# Density and volume per atom for a set of crystals of three elements

The table lists density and volume per atom for 11 crystals of three elements, calculated with PBEsol in GPAW. The mean atomic mass follows directly from each formula and is not an output of the calculations.

```json
[
  {"crystal": "HfTi3N4", "structure": "Pm-3m", "mean atomic mass (u)": 47.26, "density (g/cm³)": 7.9, "volume per atom (Å³)": 9.97},
  {"crystal": "ZrNi6Si4", "structure": "P-6m2", "mean atomic mass (u)": 50.52, "density (g/cm³)": 7.0, "volume per atom (Å³)": 12.00},
  {"crystal": "LiNbO3", "structure": "P4mm", "mean atomic mass (u)": 29.57, "density (g/cm³)": 4.0, "volume per atom (Å³)": 12.38},
  {"crystal": "GaBiN2", "structure": "P3m1", "mean atomic mass (u)": 76.68, "density (g/cm³)": 8.0, "volume per atom (Å³)": 15.88},
  {"crystal": "NbSeO", "structure": "Cmmm", "mean atomic mass (u)": 62.63, "density (g/cm³)": 6.4, "volume per atom (Å³)": 16.21},
  {"crystal": "Nb3V3S8", "structure": "Pm", "mean atomic mass (u)": 49.14, "density (g/cm³)": 4.7, "volume per atom (Å³)": 17.43},
  {"crystal": "Rb2PtH4", "structure": "I4/mmm", "mean atomic mass (u)": 52.86, "density (g/cm³)": 4.3, "volume per atom (Å³)": 20.18},
  {"crystal": "AuSbSe2", "structure": "R3m", "mean atomic mass (u)": 119.17, "density (g/cm³)": 8.8, "volume per atom (Å³)": 22.43},
  {"crystal": "Ge2SnTe3", "structure": "P-3m1", "mean atomic mass (u)": 107.80, "density (g/cm³)": 6.6, "volume per atom (Å³)": 27.27},
  {"crystal": "K2TaBr6", "structure": "Fm-3m", "mean atomic mass (u)": 82.06, "density (g/cm³)": 4.5, "volume per atom (Å³)": 30.55},
  {"crystal": "NaSnSb", "structure": "P4/nmm", "mean atomic mass (u)": 87.82, "density (g/cm³)": 4.5, "volume per atom (Å³)": 32.15}
]
```

The volume per atom is largest for NaSnSb (32.15 Å³) and smallest for HfTi3N4 (9.97 Å³). On the whole, the volume per atom is larger for crystals whose mean atomic mass is higher. An exception: GaBiN2 has a higher mean atomic mass than Nb3V3S8 (76.68 u against 49.14 u), yet its volume per atom is smaller (15.88 Å³ against 17.43 Å³).